### Minimum direct gaps calculated for crystals that contain zinc

Calculated values of the minimum direct gaps for 9 crystals that contain zinc are summarized below. The calculations used PBE as implemented in Quantum ESPRESSO 7.5. The mean atomic mass is given for reference and follows from the formula, not from the calculations.

```
crystal,minimum direct gap (eV),mean atomic mass (u)
LiZnP2HO7 (P-1),4.63,21
Na2ZnSi2O6 (Fdd2),3.90,24
ZnAgP2HO7 (P-1),2.74,29
Li3Zn2SbO6 (C2/m),2.64,31
Ca8ZnSnO10 (R-3m),1.77,33
Zn5CdO6 (P31m),0.47,45
Zn2SnO4 (Pbam),1.17,45
MgZn3HgTe5 (R3m),0.37,106
Zn3PbTe4 (P3m1),1.13,114
```

- Among these crystals, LiZnP2HO7 has the largest minimum direct gap, 4.63 eV, and MgZn3HgTe5 the smallest, 0.37 eV.
- The minimum direct gap and the mean atomic mass broadly move in opposite directions: a larger minimum direct gap usually goes with a lower mean atomic mass.
- An example that departs from the trend is Zn3PbTe4. Its minimum direct gap of 1.13 eV lies above the 0.47 eV of Zn5CdO6, yet its mean atomic mass is higher: 114 u against 45 u.